# Table of surface energy and net spin moment per atom for films that contain sodium

Below are 7 films that contain sodium with their surface energy and net spin moment per atom. The values come from calculations with PBEsol, run in GPAW.

| crystal | crystal structure | film | surface energy (J/m²) | net moment per atom (μB) |
|---|---|---|---|---|
| NaMnH4(010) | Cmmm | 10.2 Å | 0.12 | 0.47 |
| Na2MnCl4(010) | Pbam | 11.7 Å | 0.26 | 0.71 |
| Cs2NaFeF6(110) | Fm-3m | 9.2 Å | 0.37 | 0.50 |
| Na2CuF4(010) | P2_1/c | 13.8 Å | 0.46 | 0.14 |
| NaCrS2(11-20) | P-3m1 | 3.5 Å | 0.60 | 0.75 |
| NaMnSb(100) | P4/nmm | 4.3 Å | 0.61 | 1.28 |
| NaCrSe2(11-20) | R-3m | 5.6 Å | 0.77 | 0.75 |

The surface energy is highest for NaCrSe2(11-20) (0.77 J/m²) and lowest for NaMnH4(010) (0.12 J/m²). Crystals with a higher surface energy mostly have a larger net spin moment per atom. The tendency does not hold for Na2CuF4(010) and Na2MnCl4(010). The surface energy of Na2CuF4(010) is higher (0.46 J/m², against 0.26 J/m² for Na2MnCl4(010)). Its net spin moment per atom is smaller (0.14 μB, against 0.71 μB). For NaCrS2(11-20), the surface energy is 0.60 J/m² and the net spin moment per atom is 0.75 μB. For NaMnSb(100), they are 0.61 J/m² and 1.28 μB. So the surface energy matches closely, but the net spin moment per atom clearly differs. The 3 crystals that contain manganese have a mean surface energy of 0.33 J/m². The others have a mean of 0.55 J/m².